**Computed net spin moment per atom, formation energy and mean nearest-neighbour distance of selected crystals that contain titanium**

Here we collect calculated net spin moment per atom, formation energy and mean nearest-neighbour distance for 12 crystals that contain titanium. The calculations used PBE and were run in VASP 6.6.1. Unlike the other columns, the mean atomic mass follows from the chemical formula and needs no calculation.

| crystal | net moment per atom (μB) | mean atomic mass (u) | formation energy (eV/atom) | mean nearest-neighbour distance (Å) |
|---|---|---|---|---|
| TiCo3 (I4/mmm) | 0.761 | 56.17 | -0.198 | 2.5420 |
| TiNiGe (Pnma) | 0.000 | 59.73 | -0.673 | 2.4563 |
| TiCrSe2 (P-3m1) | 0.959 | 64.45 | -0.689 | 2.6216 |
| TiNbCN (P3m1) | 0.052 | 41.70 | -0.746 | 2.2054 |
| TiV2CN2 (P-6m2) | 0.224 | 31.63 | -0.900 | 2.1042 |
| ZrHfTi2Cr2N6 (C2) | 0.353 | 46.12 | -1.285 | 2.1106 |
| Mg2TiCrO6 (P4/mmm) | 0.200 | 24.45 | -2.169 | 2.0323 |
| CsTiTlAgF6 (F-43m) | 0.095 | 60.70 | -2.468 | 2.2760 |
| TiVO4 (Pmc2_1) | 0.167 | 27.13 | -2.717 | 1.8253 |
| EuHfTiPbO6 (F-43m) | 0.700 | 68.15 | -2.830 | 2.1614 |
| Ti3NbO8 (C2/m) | 0.038 | 30.37 | -2.932 | 1.9846 |
| HfTi2TaO8 (P-4m2) | 0.080 | 48.60 | -2.958 | 1.9796 |

Crystals with a larger mean nearest-neighbour distance mostly have a higher formation energy as well, though this is a tendency and not a strict rule. The trend does not hold for CsTiTlAgF6 and TiV2CN2. The mean nearest-neighbour distance is 2.2760 Å for CsTiTlAgF6 and 2.1042 Å for TiV2CN2, while the formation energy is -2.468 eV/atom and -0.900 eV/atom respectively, so the formation energy of CsTiTlAgF6 is lower. Of all the crystals listed, TiCo3 has the highest formation energy, at -0.198 eV/atom. The lowest value belongs to HfTi2TaO8, at -2.958 eV/atom. The mean formation energy is -2.721 eV/atom for the 5 crystals that contain oxygen and -0.994 eV/atom for all others.